The table lists the defect formation energy and gap between filled and empty levels of 8 point defects in crystals that contain silicon. All values were calculated with PBE in VASP 6.6.1.

| crystal | crystal structure | defect | defect formation energy (eV) | gap between filled and empty levels (eV) |
|---|---|---|---|---|
| Si2Ge3Sn | P3m1 | Si-on-Sn antisite (site 1 of 2), cell of 36 atoms | −0.305 | 0.030 |
| Si11Ge | C2 | H interstitial, cell of 37 atoms | 1.480 | 0.000 |
| WSi2 | P6_222 | Si vacancy, cell of 26 atoms | 0.629 | 0.000 |
| SiGe5 | Cm | Si-on-Ge antisite (site 3 of 5), +1.5% biaxial strain in the (11-20) plane, cell of 24 atoms | −0.069 | 0.000 |
| SiGe3S8 | C2 | S vacancy (site 3 of 4), cell of 23 atoms | 1.565 | 1.137 |
| SiGe | wurtzite | Si-on-Ge antisite, cell of 48 atoms | −0.110 | 0.382 |
| Si2GeN4 | Pm | N vacancy (site 3 of 8), cell of 27 atoms | 5.268 | 0.000 |
| Si13Ge3 | Pm | Ge-on-Si antisite (site 12 of 13), cell of 32 atoms | −0.044 | 0.570 |

There is no clear tendency linking the defect formation energy to the gap between filled and empty levels here. The defect energies use the pure elements as the source and sink of atoms. The defects themselves are neutral.